**Films that contain selenium: electron affinity, ionisation energy and band gap**

For 8 films that contain selenium I calculated the electron affinity, ionisation energy and band gap with optB88-vdW, using VASP. The results are in the table below. The crystal structures were relaxed with PBEsol before these calculations.

| crystal | crystal structure | film | electron affinity (eV) | ionisation energy (eV) | band gap (eV) |
|---|---|---|---|---|---|
| K2SeBr2O5(11-20) | – | 12 Å, Se at the surface | 3.8 | 6.0 | 2.26 |
| CdSe(10-10) | wurtzite | 18.7 Å | 5.0 | 5.9 | 0.89 |
| MgPbSeS(11-20) | R3m | 8.0 Å | 3.5 | 5.3 | 1.77 |
| Ge5Te2Se2S(010) | Cm | 4.0 Å | 3.8 | 5.2 | 1.39 |
| OsSe2(001) | – | 9 Å, Se at the surface | 4.7 | 5.0 | 0.28 |
| GeSnTeSe(010) | R3m | 8.4 Å | 4.3 | 4.9 | 0.60 |
| Os3Te2Se4(001) | – | 9 Å, Te at the surface | 4.5 | 4.8 | 0.23 |
| Pb2SeS(110) | P4/mmm | 12.0 Å | 3.6 | 4.6 | 0.97 |

The largest band gap in the table belongs to K2SeBr2O5(11-20) (2.26 eV), the smallest to Os3Te2Se4(001) (0.23 eV). Where the band gap is larger, the electron affinity is usually smaller. One case against the trend: for CdSe(10-10) the band gap is 0.89 eV and the electron affinity is 5.0 eV, for Os3Te2Se4(001) the band gap is 0.23 eV and the electron affinity is 4.5 eV. The larger band gap here comes with the larger electron affinity.